# Calculated electron mean free path at 300 K, electron–phonon coupling constant, lattice parameter a and shear modulus for crystals of space group Fm-3m that contain oxygen

The values of electron mean free path at 300 K, electron–phonon coupling constant, lattice parameter a and shear modulus shown here for 6 crystals of space group Fm-3m that contain oxygen were obtained from calculations with PBEsol, run in the unnamed plane-wave code.

\begin{tabular}{lrrrr}
\hline
crystal & electron mean free path at 300 K (nm) & electron–phonon coupling λ & a (Å) & shear modulus (GPa) \\
\hline
Mg2Sc6O & 3.3 & 0.40 & 9.00 & 43.07 \\
K2ZrRuO6 & 13.0 & 0.13 & 7.97 & 100.05 \\
Ba2TiTaO6 & 15.5 & 0.16 & 8.05 & 106.82 \\
Ba2ZrTaO6 & 14.9 & 0.20 & 8.25 & 92.96 \\
Y6Al2O & 5.5 & 0.34 & 9.45 & 42.11 \\
Ba2HfTaO6 & 14.3 & 0.20 & 8.22 & 94.83 \\
\hline
\end{tabular}

Crystals with a larger lattice parameter a tend to have a lower shear modulus, though not in every case. The comparison of Ba2TiTaO6 with K2ZrRuO6 runs against the tendency: the lattice parameter a of Ba2TiTaO6 is larger (8.05 Å against 7.97 Å), whereas its shear modulus is higher (106.82 GPa against 100.05 GPa). The 3 crystals that contain tantalum have a mean lattice parameter a of 8.17 Å, compared with 8.81 Å for the others.